## Computed electron affinity, band gap and ionisation energy in films that contain silicon

This table holds the electron affinity, band gap and ionisation energy of 17 films that contain silicon. All values were computed in Quantum ESPRESSO 7.5 at the PBE level.

```
crystal         crystal structure                   film  electron affinity (eV)  band gap (eV)  ionisation energy (eV)
SiPbC2(11-20)              P6_3mc                  5.1 Å                   4.190          0.282                    4.47
Si2GeC(100)                Pmn2_1                  8.6 Å                   4.348          0.396                    4.74
TiSiC2(10-10)              P6_3mc                 14.0 Å                   4.290          0.505                    4.80
PtSiS(001)                  P2_13                 11.7 Å                   4.921          0.575                    5.50
SnGeSiC(11-20)               P3m1                  3.7 Å                   3.982          0.766                    4.75
HfSiO4(110)                 F-43m                 11.7 Å                   4.722          0.767                    5.49
Si2Ge(001)                   C2/m       11.5 Å, H-capped                   3.616          0.946                    4.56
Si3Ge(11-20)                 P3m1       11.7 Å, H-capped                   3.417          1.159                    4.58
Si3Sn(11-20)                 P3m1        8.1 Å, H-capped                   3.273          1.508                    4.78
CdSiO3(100)                  C2/m                 13.5 Å                   4.855          2.107                    6.96
LaNbSi2O8(100)              I-4m2                 10.4 Å                   4.529          2.379                    6.91
Zr2SiSnO8(100)              I-4m2                 10.2 Å                   4.329          2.542                    6.87
Si2SO3(001)                     –  7 Å, S at the surface                   4.189          2.864                    7.05
MgSiN2(010)                Pna2_1                 16.2 Å                   2.470          3.021                    5.49
SiCO4(010)                     Cc                 11.7 Å                   5.319          3.062                    8.38
SiGeO4(110)                C222_1                  5.1 Å                   4.196          4.222                    8.42
SiO2(100)                P4_2/mnm                  8.5 Å                   4.068          4.593                    8.66
```

Crystals with a larger band gap mostly have a higher ionisation energy as well, though not in every case. This does not hold for Si2Ge(001) against TiSiC2(10-10). With 0.946 eV its band gap is larger than the 0.505 eV of TiSiC2(10-10), but its ionisation energy is lower: 4.56 eV compared with 4.80 eV. The tendency also breaks for Si3Ge(11-20) and PtSiS(001). The band gap is larger for Si3Ge(11-20) (1.159 eV) than for PtSiS(001) (0.575 eV), yet the ionisation energy is lower for Si3Ge(11-20) (4.58 eV) than for PtSiS(001) (5.50 eV). A similar band gap does not mean a similar ionisation energy: MgSiN2(010) and SiCO4(010) have band gaps of 3.021 eV and 3.062 eV but ionisation energies of 5.49 eV and 8.38 eV.